### Crystals that contain silver: calculated band gap, Young's modulus and elastic constant C13

The following table summarizes the band gap, Young's modulus and elastic constant C13 of 8 crystals that contain silver, as calculated with CP2K at the LDA level.

\begin{tabular}{lrrrr}
\hline
crystal & structure & band gap (eV) & Young's modulus (GPa) & C13 (GPa) \\
\hline
CrAgTeSe & R3m & 0.0 & 66.6 & 62 \\
AlGaAg2Se4 & I-4 & 0.6 & 55.3 & 58 \\
InAgSe2 & P3m1 & 0.0 & 30.4 & 42 \\
GaCd2AgSe4 & I-42m & 0.2 & 50.0 & 53 \\
YInAg2Se4 & I-4 & 0.9 & 21.2 & 56 \\
YAgO2 & P6\_3/mmc & 2.6 & 85.2 & 93 \\
Ag2HgSiTe4 & I-42m & 0.0 & 42.6 & 47 \\
Zn2GaAgS4 & I-42m & 1.4 & 81.8 & 71 \\
\hline
\end{tabular}

Crystals with a higher elastic constant C13 tend to have a higher Young's modulus as well. A deviation is observed for YInAg2Se4 compared with Ag2HgSiTe4. Its elastic constant C13 is higher (56 GPa against 47 GPa), but its Young's modulus (21.2 GPa) is lower than that of Ag2HgSiTe4 (42.6 GPa). Among the crystals considered, YAgO2 has the highest elastic constant C13, at 93 GPa, while the lowest elastic constant C13, 42 GPa, is obtained for InAgSe2. It is generally found that LDA gives band gaps below the measured values.